## Computed density of states near the Fermi level and distance to the site's neighbours for point defects in crystals that contain oxygen

This table holds density of states near the Fermi level and distance to the site's neighbours for 8 point defects in crystals that contain oxygen. The calculations used PBEsol as implemented in VASP 6.6.1.

```
crystal	crystal structure	defect	DOS within 0.4 eV of the Fermi level (states/eV per atom)	mean distance to neighbours (Å)
SnO	–	25% N, sheet	0.44	2.19
Ba2ZrNbO6	P4/mmm	16.7% Cl	0.35	2.50
PtRuO4	Cmmm	Cl-doped, cell of 24 atoms	0.57	2.20
Hf2CO	R-3m	14.3% N	0.28	2.22
Zr3O	P6_322	N-doped, cell of 24 atoms	0.71	2.23
HfWO4	Cmmm	V-doped, cell of 24 atoms	0.66	2.01
BaMoO3	cubic perovskite	8.33% N	0.34	1.90
IrO2	P4_2/mnm	Si-doped, cell of 24 atoms	0.42	1.83
```

Knowing the density of states near the Fermi level of a crystal here does not tell much about its distance to the site's neighbours. Ba2ZrNbO6 with 16.7% Cl has the largest distance to the site's neighbours, at 2.50 Å. Si-doped IrO2 has the smallest distance to the site's neighbours, at 1.83 Å.